**Calculated median optical transition energy and refractive index at 193 nm of crystals of space group P3m1**

We compute the median optical transition energy and refractive index at 193 nm of 6 crystals of space group P3m1 with PBEsol, using VASP 6.6.1, and collect the results in the table below. Unlike the other columns, the mean atomic mass is not a calculated result. It follows from the formula alone.

\begin{tabular}{lrrr}
\hline
crystal & median optical transition energy (eV) & refractive index at 193 nm & mean atomic mass (u) \\
\hline
SiC & 7.180 & 4.030 & 20.05 \\
Mg2ZnAs2 & 3.340 & 0.892 & 52.77 \\
Mg4ZnHgAs4 & 2.808 & 0.868 & 66.29 \\
Ba3AsPS8 & 5.803 & 2.183 & 59.57 \\
Mg5HgSe2S4 & 5.956 & 2.217 & 50.69 \\
Rb2KNb3O9 & 5.473 & 1.577 & 42.18 \\
\hline
\end{tabular}

Sorting the crystals by refractive index at 193 nm gives exactly the same order as sorting them by median optical transition energy. Averaged over the 3 crystals that contain arsenic, the refractive index at 193 nm is 1.314. The other crystals give a mean of 2.608. The refractive index at 193 nm ranges from 0.868 for Mg4ZnHgAs4 to 4.030 for SiC.